For 12 crystals that contain caesium, the table gives the band gap and effective electron mass obtained from LDA calculations in FLEUR. The crystal structures had been relaxed with PBEsol before these calculations.

<table>
<tr><th>crystal</th><th>structure</th><th>band gap (eV)</th><th>electron mass (mₑ)</th></tr>
<tr><td>Cs2SnPbI6</td><td>P4/mmm</td><td>0.59</td><td>0.109</td></tr>
<tr><td>CsPbBr3</td><td>cubic perovskite</td><td>1.39</td><td>0.188</td></tr>
<tr><td>Cs2SnPbCl6</td><td>P4/mmm</td><td>1.05</td><td>0.200</td></tr>
<tr><td>CsAu</td><td>CsCl type</td><td>0.79</td><td>0.210</td></tr>
<tr><td>Cs2Pb2BrCl5</td><td>Cmmm</td><td>1.83</td><td>0.271</td></tr>
<tr><td>Cs3RbBr4</td><td>Im-3m</td><td>3.98</td><td>0.316</td></tr>
<tr><td>CsBr</td><td>rock salt</td><td>4.06</td><td>0.356</td></tr>
<tr><td>Cs2TaNbO6</td><td>P4/mmm</td><td>1.32</td><td>0.400</td></tr>
<tr><td>Cs3RbF4</td><td>Im-3m</td><td>5.94</td><td>0.403</td></tr>
<tr><td>CsPbF3</td><td>cubic perovskite</td><td>2.54</td><td>0.407</td></tr>
<tr><td>Cs2MgZnF6</td><td>Fm-3m</td><td>5.27</td><td>0.472</td></tr>
<tr><td>Cs2AlAgF6</td><td>Fm-3m</td><td>3.23</td><td>0.517</td></tr>
</table>

At 5.94 eV, the band gap of Cs3RbF4 is the largest in the set. That of Cs2SnPbI6, 0.59 eV, is the smallest. The band gap and the effective electron mass tend to rise together: crystals with a larger band gap mostly show a larger effective electron mass. The tendency does not hold for CsBr and CsPbF3. Of the two, CsBr has the larger band gap (4.06 eV against 2.54 eV), while its effective electron mass is smaller: 0.356 mₑ against 0.407 mₑ. Likewise, Cs3RbF4 has a larger band gap than Cs2AlAgF6 (5.94 eV and 3.23 eV, respectively), but the effective electron mass of Cs3RbF4 is smaller, at 0.403 mₑ against 0.517 mₑ.

Calculations of this kind do not show whether all of these crystals can be made, and some exist only on paper.